The table lists the shear modulus and mean nearest-neighbour distance of 9 crystals that contain chromium, calculated with SevenNet-l3i5 in SevenNet 0.13.0.

```
crystal	structure	shear modulus (GPa)	mean nearest-neighbour distance (Å)
CrCo2WO8	P2	73.9	1.88
CrW3O12	P4/mmm	93.0	1.91
YCr2B6	Immm	128.0	1.93
CsLiCrO4	F-43m	9.1	1.96
HfTiCr2N2	Pm	57.3	2.02
CrWCN	P3m1	124.5	2.09
Zr2HfCrN4	R3m	73.8	2.20
Zr4CrN5	I4/m	92.2	2.21
CrAlFe2	Heusler	59.1	2.46
```

YCr2B6 has the highest shear modulus in the table, 128.0 GPa, and CsLiCrO4 the lowest, 9.1 GPa. No clear link between shear modulus and mean nearest-neighbour distance is visible here.

Some of these crystals exist only on paper, and calculations of this kind do not show which of them can be made.